Summary of mean nearest-neighbour distance, work function and density of states near the Fermi level across films with (111) faces that contain germanium

The table lists mean nearest-neighbour distance, work function and density of states near the Fermi level for 7 films with (111) faces that contain germanium, calculated with PBEsol in Quantum ESPRESSO.

<table>
<tr><th>crystal</th><th>crystal structure</th><th>film</th><th>mean nearest-neighbour distance (Å)</th><th>work function (eV)</th><th>DOS within 0.2 eV of the Fermi level (states/eV per atom)</th></tr>
<tr><td>Ge(111)</td><td>Pm-3m</td><td>9.2 Å</td><td>2.603</td><td>4.5</td><td>0.7</td></tr>
<tr><td>RuGe2(111)</td><td>fluorite</td><td>10.2 Å</td><td>2.504</td><td>4.5</td><td>0.6</td></tr>
<tr><td>Ru2SiGe3(111)</td><td>–</td><td>14 Å, Si at the surface</td><td>2.484</td><td>4.8</td><td>0.7</td></tr>
<tr><td>Mn3Ge(111)</td><td>Cu3Au type</td><td>8.3 Å</td><td>2.481</td><td>4.7</td><td>1.3</td></tr>
<tr><td>IrRu2Ge3(111)</td><td>–</td><td>14 Å, Ir at the surface</td><td>2.478</td><td>5.6</td><td>0.9</td></tr>
<tr><td>Fe3Ge(111)</td><td>Cu3Au type</td><td>4.1 Å</td><td>2.438</td><td>4.8</td><td>1.1</td></tr>
<tr><td>AgRu2Ge3(111)</td><td>–</td><td>14 Å, Ag at the surface</td><td>2.435</td><td>4.1</td><td>0.5</td></tr>
</table>

Knowing the mean nearest-neighbour distance of a crystal here says little about its work function. The mean nearest-neighbour distance spans 2.435 Å (AgRu2Ge3(111)) to 2.603 Å (Ge(111)).